### Calculated mean nearest-neighbour distance and band gap of crystals that contain oxygen

This table summarises the mean nearest-neighbour distance and band gap of 10 crystals that contain oxygen. The values are not measured but were calculated with r2SCAN+SOC in VASP. The column of mean atomic mass is obtained from the formula of each crystal rather than from the calculations.

| crystal | structure | mean nearest-neighbour distance (Å) | band gap (eV) | mean atomic mass (u) |
|---|---|---|---|---|
| TiO2 | fluorite | 2.08 | 1.480 | 26.62 |
| PbTiO3 | P4mm | 1.99 | 2.103 | 60.61 |
| PbTiO3 | cubic perovskite | 2.13 | 1.910 | 60.61 |
| HfO2 | fluorite | 2.18 | 4.343 | 70.16 |
| CaTiO3 | P4mm | 2.00 | 2.543 | 27.19 |
| ZrO2 | fluorite | 2.20 | 3.870 | 41.07 |
| NaCNO | R3m | 1.50 | 4.986 | 16.25 |
| TiGeO3 | P4mm | 1.91 | 1.906 | 33.70 |
| Sr3CdO4 | Pm-3m | 2.53 | 1.103 | 54.91 |
| BaSr3O4 | Pm-3m | 2.64 | 2.807 | 58.02 |

The band gap and the mean nearest-neighbour distance show no discernible correlation here. Separating out the 5 crystals that contain titanium gives a mean band gap of 1.988 eV for this group and 3.422 eV for the others.